Using Quantum ESPRESSO at the PBEsol level, I obtained the degree of spin polarisation near the Fermi level, density of states near the Fermi level and net spin moment per atom of 6 crystals that contain carbon, as listed below. Unlike the other columns, the mean atomic mass comes from the formula and not from any calculation.

| crystal | degree of spin polarisation (%) | DOS within 0.2 eV of the Fermi level (states/eV per atom) | mean atomic mass (u) | net moment per atom (μB) |
|---|---|---|---|---|
| CrMo2CN2 (Imm2) | 30.29 | 0.551 | 47.32 | 0.4 |
| Mn3C4 (Immm) | 11.63 | 0.672 | 30.41 | 0.4 |
| VSi3C4 (P3m1) | 22.76 | 0.292 | 22.91 | 0.1 |
| TaVCN (P4/mmm) | 17.72 | 0.658 | 64.48 | 0.1 |
| HfCrCN (R3m) | 54.43 | 0.560 | 64.13 | 0.6 |
| Ca3VAs2C (P-6m2) | 22.48 | 0.578 | 47.58 | 0.3 |

Among these crystals, the density of states near the Fermi level of Mn3C4 is highest, at 0.672 states/eV per atom, while that of VSi3C4 is lowest, at 0.292 states/eV per atom. The density of states near the Fermi level and the degree of spin polarisation near the Fermi level tend to move in opposite directions: where the density of states near the Fermi level is higher, the degree of spin polarisation near the Fermi level is mostly lower. Not every pair follows this. For HfCrCN the density of states near the Fermi level is 0.560 states/eV per atom and for VSi3C4 it is 0.292 states/eV per atom, so HfCrCN has the higher density of states near the Fermi level, yet the degree of spin polarisation near the Fermi level of HfCrCN, 54.43 %, is higher than that of VSi3C4, 22.76 %. Although CrMo2CN2 and HfCrCN have nearly equal densities of states near the Fermi level, 0.551 states/eV per atom and 0.560 states/eV per atom, their degrees of spin polarisation near the Fermi level of 30.29 % and 54.43 % are clearly different.

Some of these crystals exist only on paper, and calculations like mine do not show which of them can be made.